This table collects calculated Young's modulus, transverse speed of sound and Poisson's ratio for 13 crystals of two elements. The calculations were carried out in SIESTA 5.4.2 with WC.

```
crystal             Young's modulus (GPa)  transverse speed of sound (km/s)  Poisson's ratio
CdTe (zinc blende)                  35.86                             1.505           0.3671
CdS (wurtzite)                      46.43                             1.849           0.3885
BaS2 (C2/c)                         37.09                             1.878           0.3501
LaCu2 (P6/mmm)                      70.82                             1.880           0.3569
SrTe2 (I4/mcm)                      51.18                             1.887           0.2782
TaNb (CsCl type)                   137.81                             1.970           0.3846
Li2Pt (P6/mmm)                      88.23                             1.978           0.3045
InPt3 (Cu3Au type)                 191.66                             1.981           0.3535
NiO (P4_2/mmc)                     123.89                             2.613           0.4004
FeRh (CsCl type)                   229.92                             2.946           0.3271
CoCu (R-3m)                        216.70                             2.971           0.3224
ZrAs (P6_3/mmc)                    181.99                             3.231           0.2687
NbAs (I4_1md)                      227.00                             3.341           0.2746
```

In most cases a higher transverse speed of sound goes with a higher Young's modulus. ZrAs and FeRh are a case where the tendency fails, since ZrAs has the higher transverse speed of sound (3.231 km/s compared with 2.946 km/s) but a Young's modulus that is lower (181.99 GPa compared with 229.92 GPa). The transverse speed of sound is highest for NbAs, at 3.341 km/s, and lowest for CdTe, at 1.505 km/s. With nearly equal transverse speed of sound, 1.978 km/s for Li2Pt and 1.981 km/s for InPt3, the two crystals still have a clearly different Young's modulus, 88.23 GPa and 191.66 GPa.